Listed below are 11 crystals that contain magnesium with their mean nearest-neighbour distance, Young's modulus and elastic constant C11, all calculated with PET-MAD-S 1.6 using UPET 0.3.1.

\begin{tabular}{lrrr}
\hline
crystal & mean nearest-neighbour distance (Å) & Young's modulus (GPa) & C11 (GPa) \\
\hline
MgIn2O4 (spinel) & 2.0722 & 164.75 & 211.5 \\
SrMg2N2 (P-3m1) & 2.2800 & 177.23 & 191.2 \\
MgGePb2N4 (I-4) & 2.0285 & 65.53 & 183.9 \\
Mg2AuN (R3m) & 2.2982 & 116.98 & 178.4 \\
MgAuAs (P6\_3mc) & 2.6878 & 42.46 & 111.3 \\
MgCu4S5 (I-4) & 2.2570 & 47.37 & 101.5 \\
MgCu3Se2S2 (P3m1) & 2.3074 & 48.36 & 98.8 \\
MgZn3HgS5 (R3m) & 2.3658 & 66.09 & 98.6 \\
Mg4TeSe3 (P3m1) & 2.6018 & 42.64 & 67.6 \\
Mg5HgTe3S3 (P3m1) & 2.5827 & 43.24 & 67.4 \\
Mg2Cd2HgTe5 (R3m) & 2.8147 & 27.64 & 53.5 \\
\hline
\end{tabular}

Crystals with a larger mean nearest-neighbour distance tend to have a lower elastic constant C11. Compared with MgZn3HgS5, MgAuAs goes against the tendency. Its mean nearest-neighbour distance is larger (2.6878 Å against 2.3658 Å), but its elastic constant C11 is higher (111.3 GPa against 98.6 GPa). Although Mg2AuN and MgCu3Se2S2 are close in mean nearest-neighbour distance (2.2982 Å against 2.3074 Å), their elastic constants C11 are 178.4 GPa and 98.8 GPa. Among these crystals, the mean nearest-neighbour distance is largest for Mg2Cd2HgTe5 (2.8147 Å) and smallest for MgGePb2N4 (2.0285 Å).